### Degree of spin polarisation near the Fermi level and volume per atom of crystals that contain vanadium from calculation

Using VASP 6.6.1 with PBE, we calculated the degree of spin polarisation near the Fermi level and volume per atom of 10 crystals that contain vanadium, and the results are collected in the table.

| crystal | structure | degree of spin polarisation (%) | volume per atom (Å³) |
|---|---|---|---|
| VInAsN | P3m1 | 32.7 | 18.62 |
| Ba2VAlSe6 | P4/mmm | 49.5 | 25.69 |
| V3Co2NiSi3 | P3m1 | 20.1 | 13.57 |
| ScVW | Imma | 12.4 | 17.71 |
| CaV2PbO6 | P4/mmm | 10.7 | 11.44 |
| VNi2Pb | Heusler | 44.7 | 14.70 |
| VWSi4 | Amm2 | 9.8 | 13.52 |
| VAl2BiO6 | R3 | 100.0 | 10.59 |
| Zr2VMoN4 | P4mm | 16.3 | 10.99 |
| Ca2VFeO6 | P4/mmm | 36.5 | 10.91 |

- Sorted by volume per atom, the crystals fall in no recognizable order of degree of spin polarisation near the Fermi level.
- At 25.69 Å³, the volume per atom of Ba2VAlSe6 is the largest listed. VAl2BiO6 sits at the other end with 10.59 Å³.
- The 3 crystals that contain oxygen have a mean volume per atom of 10.98 Å³, the others one of 16.40 Å³.